### The density and minimum optical phonon frequency of crystals that contain scandium

Using SevenNet-0+D3(BJ) in SevenNet, we obtain the density and minimum optical phonon frequency of 14 crystals that contain scandium. The table below lists the results.

| crystal | density (g/cm³) | min. optical phonon at Γ (cm⁻¹) |
|---|---|---|
| ScNbO4 (P-4m2) | 5.34 | -79.5 |
| ScGaN2 (R-3m) | 5.72 | 133.8 |
| YScAlN3 (P3m1) | 4.95 | 151.2 |
| ScGaCu2O4 (C2/m) | 5.30 | 84.0 |
| ScGa6InN8 (R-3m) | 7.06 | 42.2 |
| ScAlGaInO6 (R3) | 5.46 | 146.9 |
| LaScO3 (I4/mcm) | 5.86 | -169.6 |
| BaLaScO4 (I4mm) | 5.95 | -96.9 |
| YScGaN3 (P3m1) | 5.79 | 89.2 |
| YScAl2O6 (I-42m) | 4.81 | -218.5 |
| LuScAl2O6 (P2_1/c) | 5.56 | -80.3 |
| KScZr2O6 (Amm2) | 4.20 | -68.7 |
| LaLuSc2O6 (Pm) | 6.49 | 39.0 |
| LuScSi2O7 (C2) | 4.88 | 114.7 |

The minimum optical phonon frequency ranges from -218.5 cm⁻¹ for YScAl2O6 to 151.2 cm⁻¹ for YScAlN3. Comparing the density with the minimum optical phonon frequency, we see no consistent pattern in this table.

The table lists imaginary phonon frequencies as negative numbers. Any negative value therefore marks a structure that is not stable in this form. These results say nothing about whether each crystal can actually be synthesised. Some exist only as computed structures.